Electron affinity, band gap and ionisation energy of films that contain potassium

14 films that contain potassium listed. Their electron affinity, band gap and ionisation energy were calculated with HSE06, run in VASP 6.6.1. Crystal structures: relaxed with PBE first. The values here were calculated on those.

```
crystal	crystal structure	film	electron affinity (eV)	band gap (eV)	ionisation energy (eV)
K2PdAs2(100)	Cmcm	6.6 Å	1.16	1.3	2.5
K4BeAsP(11-20)	R3m	14.2 Å	2.02	1.0	3.0
RbKAu2(110)	Heusler	8.7 Å	2.73	1.0	3.7
K2SiBrF5(110)	–	12 Å, Br at the surface	2.06	2.8	4.8
KYS2(11-20)	R-3m	6.1 Å	2.04	2.8	4.9
K4NaCl5(100)	C2/m	12.8 Å	1.07	4.7	5.8
K6BrCl5(110)	P2/m	11.8 Å	1.75	4.5	6.2
KCl(110)	rock salt	11.3 Å	1.25	5.5	6.7
KCaCO3F(11-20)	P-6m2	5.2 Å	1.47	5.4	6.9
Rb2KF3(001)	–	8 Å, Rb at the surface	0.84	6.1	6.9
KF(001)	–	8 Å, K at the surface	0.86	6.7	7.5
KScBr4(010)	Cmmm	10.6 Å	3.74	3.9	7.6
KCdCl3(010)	Pnma	4.1 Å	2.89	5.6	8.5
K2SiF6(110)	–	12 Å, F at the surface	1.29	8.7	10.0
```

Mean band gap for the 5 crystals that contain fluorine: 5.9 eV. For the rest: 3.4 eV. Band gap and ionisation energy tend to rise together here. There are exceptions. KCl(110) and KScBr4(010) go against this. Band gap: 5.5 eV for KCl(110), 3.9 eV for KScBr4(010). Ionisation energy: 6.7 eV for KCl(110), 7.6 eV for KScBr4(010). So KCl(110) has the larger band gap but the lower ionisation energy.